For 8 films that contain magnesium, ionisation energy, electron affinity and minimum direct gap were calculated with PBE, using GPAW.

| crystal | crystal structure | film | ionisation energy (eV) | electron affinity (eV) | minimum direct gap (eV) |
|---|---|---|---|---|---|
| Na2MgZnSb2(100) | – | 9 Å, Mg at the surface | 3.447 | 3.1 | 0.338 |
| SrMg2Bi2(11-20) | P-3m1 | 9.7 Å | 4.085 | 3.3 | 0.739 |
| Mg2Sn2BiAs3(11-20) | – | 9 Å, Bi at the surface | 4.585 | 4.2 | 0.371 |
| MgZn4O5(10-10) | – | 14 Å, Mg at the surface | 5.074 | 4.0 | 1.112 |
| Mg2PBr(11-20) | R3m | 8.5 Å | 5.224 | 4.0 | 1.272 |
| Mg3Zn3Se5S(010) | Cm | 18.5 Å | 5.986 | 4.0 | 1.954 |
| MgZn2SeS2(11-20) | P3m1 | 5.9 Å | 6.000 | 3.5 | 2.455 |
| MgCd2SeS2(11-20) | P3m1 | 8.4 Å | 6.120 | 4.2 | 1.962 |

The minimum direct gap and the ionisation energy tend to rise together: a larger minimum direct gap mostly comes with a higher ionisation energy. An exception: SrMg2Bi2(11-20) has a larger minimum direct gap than Mg2Sn2BiAs3(11-20) (0.739 eV against 0.371 eV), while its ionisation energy is lower (4.085 eV against 4.585 eV). Ionisation energy ranges from 3.447 eV for Na2MgZnSb2(100) to 6.120 eV for MgCd2SeS2(11-20).